This table gives calculated minimum direct gaps for 6 crystals of space group C222_1 that contain oxygen. The method is LAK, and the program is VASP 6.6.1. All calculations start from structures that had been relaxed with PBEsol. The column of mean atomic masses is derived from the formulas rather than computed.

| crystal | minimum direct gap (eV) | mean atomic mass (u) |
|---|---|---|
| SnO2 | 2.86 | 50.24 |
| GeO2 | 3.96 | 34.88 |
| SiGeO4 | 5.08 | 27.45 |
| BaTiO3 | 2.62 | 46.64 |
| TiO2 | 3.97 | 26.62 |
| SiO2 | 5.89 | 20.03 |

The mean atomic mass and the minimum direct gap tend to move in opposite directions: a higher mean atomic mass usually comes with a smaller minimum direct gap. Compare SnO2 with BaTiO3: a higher mean atomic mass for SnO2 (50.24 u against 46.64 u) comes with a larger minimum direct gap (2.86 eV against 2.62 eV). Of all entries, SiO2 shows the largest minimum direct gap and BaTiO3 the smallest minimum direct gap. Changing one element down its group gives the series SiO2 5.89 eV, GeO2 3.96 eV, SnO2 2.86 eV, in which the minimum direct gap falls at each step.